Calculated mean nearest-neighbour distance and surface energy are given below for 17 films that contain rhodium. All values were obtained with PET-OMAD-S using UPET 0.3.1.

| crystal | crystal structure | film | mean nearest-neighbour distance (Å) | surface energy (J/m²) |
|---|---|---|---|---|
| RhGe(001) | P2_13 | 9.7 Å | 2.4716 | 1.3 |
| TiAlCoRh(110) | P4mm | 6.4 Å | 2.4734 | 1.9 |
| Al2PtRh(110) | P4/mmm | 11.0 Å | 2.5381 | 1.3 |
| RhRe(110) | P4/mmm | 9.5 Å | 2.5973 | 3.2 |
| Rh3Mo(0001) | P6_3/mmc | 4.4 Å | 2.5009 | 2.2 |
| RhPb2(101) | I4/mcm | 8.8 Å | 2.7605 | 0.7 |
| PtRh(110) | P4/mmm | 5.8 Å | 2.6500 | 2.3 |
| Pd2RhIr(010) | C2/m | 5.4 Å | 2.5535 | 2.4 |
| RhSi(010) | P2_1/c | 6.9 Å | 2.3484 | 1.9 |
| Zr3Cu2Rh(100) | Cmmm | 9.1 Å | 2.6643 | 1.4 |
| RhSe2(001) | Pa-3 | 6.1 Å | 2.4359 | 0.5 |
| NbRh(101) | P4/mmm | 6.8 Å | 2.7161 | 2.2 |
| AuRhPb4(100) | I422 | 14.2 Å | 2.8421 | 0.5 |
| RhRu(11-20) | R-3m | 5.3 Å | 2.5361 | 2.9 |
| Rh3W(0001) | P6_3/mmc | 6.6 Å | 2.6009 | 2.5 |
| TiRh2W(110) | P4/mmm | 3.9 Å | 2.5383 | 2.4 |
| Rh2SiGe(010) | Pmc2_1 | 12.9 Å | 2.3609 | 2.4 |

In this table there is no clear relation between the mean nearest-neighbour distance and the surface energy. Although the mean nearest-neighbour distance is nearly equal for Al2PtRh(110) and RhRu(11-20) (2.5381 Å against 2.5361 Å), their surface energy differs markedly: 1.3 J/m² against 2.9 J/m².